In this experiment 9 crystals of space group Pmm2 that contain antimony were calculated with PET-OMat-S in UPET, and their minimum optical phonon frequency, shear modulus and Poisson's ratio are set out below.

| crystal | min. optical phonon at Γ (cm⁻¹) | shear modulus (GPa) | Poisson's ratio |
|---|---|---|---|
| Ga2InAuSb4 | 26.6 | 12.58 | 0.3663 |
| In6Sb5P | 27.4 | 19.90 | 0.2842 |
| ZnPbSbP | 45.4 | 20.26 | 0.3041 |
| Ga3InSbAs3 | 44.7 | 29.89 | 0.2559 |
| Al6Sb5P | 48.7 | 30.06 | 0.2580 |
| Ga6Sb5P | 42.8 | 30.12 | 0.2371 |
| AlNi2Sb | 98.1 | 30.50 | 0.3813 |
| In2Ni3Cu3Sb2 | 30.8 | 31.48 | 0.3582 |
| Cu12Sn3Sb | 69.4 | 33.91 | 0.3476 |

Between shear modulus and Poisson's ratio the table reveals no consistent trend. The highest Poisson's ratio belongs to AlNi2Sb (0.3813) and the lowest to Ga6Sb5P (0.2371).